### Effective electron mass and minimum direct gap, computed for crystals that contain selenium

Below you'll find the effective electron mass and minimum direct gap of 12 crystals that contain selenium. Everything was calculated in VASP 6.6.1 at the optB86b-vdW level. For the structures, we started from ones relaxed with PBE+D3(BJ).

\begin{tabular}{lrr}
\hline
crystal & electron mass (mₑ) & minimum direct gap (eV) \\
\hline
In4Se3S (P3m1) & 0.070 & 0.3 \\
GaInSe2 (P6\_3mc) & 0.072 & 0.3 \\
Ga3InSe4 (P3m1) & 0.086 & 0.5 \\
In2SeS (P-3m1) & 0.094 & 0.5 \\
Ga3InSe3S (P3m1) & 0.114 & 0.7 \\
Ga4Se3S (P3m1) & 0.125 & 0.8 \\
Ga3InSe2S2 (P3m1) & 0.135 & 0.9 \\
YBiSe2S (R3m) & 0.273 & 1.2 \\
ZrHf3Se2S6 (Pm) & 0.469 & 0.6 \\
WMoSe2S2 (P3m1) & 0.546 & 1.5 \\
MoSeS (R3m) & 0.585 & 1.6 \\
Al4Se3S (P3m1) & 0.694 & 2.2 \\
\hline
\end{tabular}

In the series Al4Se3S 2.2 eV, Ga4Se3S 0.8 eV, In4Se3S 0.3 eV, one element moves down its group, and minimum direct gap decreases every time. There's a general trend here: the larger the effective electron mass, the larger the minimum direct gap, more or less. One exception is ZrHf3Se2S6 against Ga4Se3S: ZrHf3Se2S6 has the larger effective electron mass (0.469 mₑ versus 0.125 mₑ), but its minimum direct gap is smaller, 0.6 eV versus 0.8 eV. Averaged over the 6 crystals that contain indium, minimum direct gap comes to 0.5 eV. For all the others it's 1.3 eV.